# Density of states near the Fermi level, maximum atomic spin moment and surface energy of films that contain manganese

The table lists the density of states near the Fermi level, maximum atomic spin moment and surface energy of 14 films that contain manganese, calculated with PBEsol in GPAW.

```json
[
  {"crystal": "MnAlAu2(110)", "crystal structure": "Heusler", "film": "4.4 Å", "DOS within 0.2 eV of the Fermi level (states/eV per atom)": 0.477, "max. spin moment of an atom (μB)": 4.0, "surface energy (J/m²)": 1.183},
  {"crystal": "MnPd(110)", "crystal structure": "CsCl type", "film": "4.3 Å", "DOS within 0.2 eV of the Fermi level (states/eV per atom)": 0.494, "max. spin moment of an atom (μB)": 3.9, "surface energy (J/m²)": 1.565},
  {"crystal": "MnAu2(110)", "crystal structure": "I4/mmm", "film": "11.8 Å", "DOS within 0.2 eV of the Fermi level (states/eV per atom)": 0.452, "max. spin moment of an atom (μB)": 3.9, "surface energy (J/m²)": 1.224},
  {"crystal": "MnNiSb(110)", "crystal structure": "half-Heusler", "film": "6.2 Å", "DOS within 0.2 eV of the Fermi level (states/eV per atom)": 0.400, "max. spin moment of an atom (μB)": 3.7, "surface energy (J/m²)": 1.452},
  {"crystal": "Mn3FeTe4(10-10)", "crystal structure": "P-3m1", "film": "3.5 Å", "DOS within 0.2 eV of the Fermi level (states/eV per atom)": 0.799, "max. spin moment of an atom (μB)": 3.6, "surface energy (J/m²)": 0.670},
  {"crystal": "MnCrTe2(10-10)", "crystal structure": "P-3m1", "film": "7.1 Å", "DOS within 0.2 eV of the Fermi level (states/eV per atom)": 0.619, "max. spin moment of an atom (μB)": 3.6, "surface energy (J/m²)": 0.604},
  {"crystal": "MnGaFeBi(100)", "crystal structure": "Pmn2_1", "film": "6.2 Å", "DOS within 0.2 eV of the Fermi level (states/eV per atom)": 0.717, "max. spin moment of an atom (μB)": 3.1, "surface energy (J/m²)": 1.160},
  {"crystal": "MnFe2Ni3(001)", "crystal structure": "P2/m", "film": "12.2 Å", "DOS within 0.2 eV of the Fermi level (states/eV per atom)": 1.078, "max. spin moment of an atom (μB)": 2.8, "surface energy (J/m²)": 2.547},
  {"crystal": "Mn2GaB(010)", "crystal structure": "Pmn2_1", "film": "19.4 Å", "DOS within 0.2 eV of the Fermi level (states/eV per atom)": 0.647, "max. spin moment of an atom (μB)": 2.7, "surface energy (J/m²)": 1.751},
  {"crystal": "Mn2AsP(010)", "crystal structure": "Pmc2_1", "film": "5.9 Å", "DOS within 0.2 eV of the Fermi level (states/eV per atom)": 0.814, "max. spin moment of an atom (μB)": 2.6, "surface energy (J/m²)": 2.287},
  {"crystal": "Mn2P(10-10)", "crystal structure": "P-62m", "film": "15.6 Å", "DOS within 0.2 eV of the Fermi level (states/eV per atom)": 0.857, "max. spin moment of an atom (μB)": 2.6, "surface energy (J/m²)": 2.345},
  {"crystal": "MnW(010)", "crystal structure": "Cmm2", "film": "4.2 Å", "DOS within 0.2 eV of the Fermi level (states/eV per atom)": 1.329, "max. spin moment of an atom (μB)": 2.3, "surface energy (J/m²)": 3.194},
  {"crystal": "Mn2AlW(110)", "crystal structure": "Heusler", "film": "4.1 Å", "DOS within 0.2 eV of the Fermi level (states/eV per atom)": 0.962, "max. spin moment of an atom (μB)": 1.7, "surface energy (J/m²)": 2.811},
  {"crystal": "V2MnCo(110)", "crystal structure": "P4/mmm", "film": "8.1 Å", "DOS within 0.2 eV of the Fermi level (states/eV per atom)": 0.917, "max. spin moment of an atom (μB)": 0.8, "surface energy (J/m²)": 2.765}
]
```

The highest density of states near the Fermi level in the table belongs to MnW(010), 1.329 states/eV per atom, the lowest to MnNiSb(110), 0.400 states/eV per atom. Density of states near the Fermi level and maximum atomic spin moment tend to move in opposite directions, a higher density of states near the Fermi level mostly paired with a smaller maximum atomic spin moment. Against this tendency, MnFe2Ni3(001) has a higher density of states near the Fermi level than Mn2AsP(010) (1.078 states/eV per atom against 0.814 states/eV per atom) and yet a larger maximum atomic spin moment (2.8 μB against 2.6 μB).